The density and mean nearest-neighbour distance of crystals that contain iridium, as calculated

For 14 crystals that contain iridium, I calculated the density and mean nearest-neighbour distance with PET-OMat-S in UPET, and the results are in the table below. As for the mean atomic mass, that is taken from the formula rather than calculated.

| crystal | density (g/cm³) | mean nearest-neighbour distance (Å) | mean atomic mass (u) |
|---|---|---|---|
| Li2IrWO6 (R-3) | 7.736 | 1.959 | 49 |
| VIr2RuO8 (Cmm2) | 8.541 | 1.961 | 55 |
| TiIrO4 (P2_1/c) | 7.714 | 1.964 | 51 |
| IrP3 (Im-3) | 7.194 | 2.274 | 71 |
| TiNi6Ir2Si3 (Pm) | 9.948 | 2.376 | 72 |
| NiPdIrRuSi8 (P2/m) | 6.262 | 2.411 | 57 |
| NiIrGe2 (Pmc2_1) | 11.087 | 2.418 | 99 |
| PdPt2IrSi4 (Pm) | 11.076 | 2.424 | 100 |
| Ga3Co2Ir (P4/mmm) | 11.249 | 2.528 | 87 |
| CuIrGe2 (Pnnm) | 10.239 | 2.545 | 100 |
| PdIrGe2 (P2_1) | 11.900 | 2.629 | 111 |
| Ni3Ag4Ir (R3m) | 11.298 | 2.642 | 100 |
| Ir5Ru3 (Amm2) | 18.429 | 2.694 | 158 |
| AgIrWMo (Pmm2) | 15.418 | 2.779 | 145 |

Crystals with a higher mean atomic mass mostly have a larger mean nearest-neighbour distance as well, though not in every case. Against this, VIr2RuO8 has a higher mean atomic mass than TiIrO4 (55 u against 51 u), while its mean nearest-neighbour distance is smaller: 1.961 Å against 1.964 Å.